I calculated the density of states near the Fermi level and maximum atomic spin moment of 8 crystals that contain oxygen with r2SCAN, using the unnamed code, and the values are collected below. All structures come from an earlier relaxation with PBE.

| crystal | DOS within 0.2 eV of the Fermi level (states/eV per atom) | max. spin moment of an atom (μB) |
|---|---|---|
| ScMnO3 (R-3c) | 0.11 | 3.406 |
| MoO2 (rutile) | 0.20 | 1.190 |
| SrRuO3 (I4/mcm) | 0.27 | 1.137 |
| RuBiO3 (R3m) | 0.32 | 0.610 |
| HfTi2PbO6 (R32) | 0.31 | 0.600 |
| SrHfTi2O6 (R32) | 0.30 | 0.584 |
| Ba2MoPbO6 (P4/mmm) | 0.27 | 0.481 |
| Ti2NbO6 (P-3m1) | 0.57 | 0.277 |

Most crystals with a larger maximum atomic spin moment have a lower density of states near the Fermi level. One exception is RuBiO3: its maximum atomic spin moment is larger than that of Ba2MoPbO6 (0.610 μB against 0.481 μB), yet its density of states near the Fermi level is higher (0.32 states/eV per atom against 0.27 states/eV per atom).